For 9 crystals of space group Pm, the table gives the maximum atomic spin moments. These are calculated values, obtained with AM05 in SIESTA. The crystal structures were relaxed beforehand with PBEsol, a different method from the one used for the values here. The mean atomic mass column is derived from the formula and is not a computed property. A word of caution: whether all of these crystals can be made is not something these calculations show. Some of them have never left the paper.

| crystal | mean atomic mass (u) | max. spin moment of an atom (μB) |
|---|---|---|
| Zr4HfVN6 | 57 | 0.71 |
| CoPtRu6Si8 | 68 | 0.41 |
| Fe2Ni3Pd3 | 76 | 2.79 |
| Ni5Pd3 | 77 | 0.76 |
| Fe2Ni4PdPt | 81 | 2.99 |
| VPdPt2Si2Ge2 | 94 | 0.44 |
| LaYCo4Au4As4 | 111 | 0.49 |
| MgHfFe2Re2 | 114 | 1.17 |
| HfCdFe2Re2 | 129 | 1.65 |

Knowing the mean atomic mass of a crystal here tells you little about its maximum atomic spin moment, because the two do not track each other in any clear way. Among these crystals, 4 contain iron. Their mean maximum atomic spin moment is 2.15 μB, while the rest have a mean maximum atomic spin moment of 0.56 μB.